Survey of volume per atom, density and minimum direct gap in crystals with the antifluorite structure

For this screening we calculated the volume per atom, density and minimum direct gap of 7 crystals with the antifluorite structure using LAK as implemented in VASP 6.6.1, and the results are collected in the table. The mean atomic mass listed for each crystal is fixed by its formula and is not an outcome of the calculations.

```json
[
  {"crystal": "Li2O", "mean atomic mass (u)": 10.0, "volume per atom (Å³)": 7.80, "density (g/cm³)": 2.120, "minimum direct gap (eV)": 6.825},
  {"crystal": "Na2O", "mean atomic mass (u)": 20.7, "volume per atom (Å³)": 13.83, "density (g/cm³)": 2.481, "minimum direct gap (eV)": 2.730},
  {"crystal": "Mg2Si", "mean atomic mass (u)": 25.6, "volume per atom (Å³)": 20.98, "density (g/cm³)": 2.023, "minimum direct gap (eV)": 2.813},
  {"crystal": "Rb2O", "mean atomic mass (u)": 62.3, "volume per atom (Å³)": 26.15, "density (g/cm³)": 3.958, "minimum direct gap (eV)": 2.277},
  {"crystal": "Rb2S", "mean atomic mass (u)": 67.7, "volume per atom (Å³)": 39.08, "density (g/cm³)": 2.875, "minimum direct gap (eV)": 2.623},
  {"crystal": "Rb2Se", "mean atomic mass (u)": 83.3, "volume per atom (Å³)": 43.65, "density (g/cm³)": 3.169, "minimum direct gap (eV)": 2.400},
  {"crystal": "Rb2Te", "mean atomic mass (u)": 99.5, "volume per atom (Å³)": 52.62, "density (g/cm³)": 3.140, "minimum direct gap (eV)": 2.318}
]
```

Among these crystals, Rb2Te has the largest volume per atom, at 52.62 Å³, while Li2O has the smallest volume per atom, at 7.80 Å³. The ranking by mean atomic mass and the ranking by volume per atom are identical here. The 4 crystals that contain rubidium have a mean volume per atom of 40.38 Å³, compared with 14.20 Å³ for the rest. A clean group trend shows up in Rb2O 26.15 Å³, Rb2S 39.08 Å³, Rb2Se 43.65 Å³, Rb2Te 52.62 Å³. As one element moves down its group, the volume per atom goes up each time.